### Crystals that contain oxygen and their volume per atom, elastic constant C44, band gap and formation energy

I ran HSE06 calculations in the unnamed plane-wave code for 6 crystals that contain oxygen. The table gives their volume per atom, elastic constant C44, band gap and formation energy.

```
crystal   structure  volume per atom (Å³)  C44 (GPa)  band gap (eV)  formation energy (eV/atom)
Sc3ZnO        Pm-3m                  16.5         86           0.00                     −1.4467
Mg2Sc6O       Fm-3m                  21.0         64           0.00                     −0.6667
Lu3MgO        Pm-3m                  21.1         62           0.00                     −1.1373
Ca2Ti2O5     P4/mmm                  12.0         43           0.00                     −2.9695
Zr2N2O       I4/mmm                  17.6         20           2.70                     −2.2653
CuBiO2         R-3m                  17.2         12           1.70                     −0.7910
```

Sc3ZnO comes out with the highest elastic constant C44, 86 GPa. At the other end is CuBiO2, with 12 GPa. Crystals with a higher elastic constant C44 mostly have a smaller band gap. It is a tendency, not a strict rule. Zr2N2O is one case that doesn't fit. Its elastic constant C44 of 20 GPa is higher than the 12 GPa of CuBiO2. Its band gap of 2.70 eV is larger than the 1.70 eV of CuBiO2.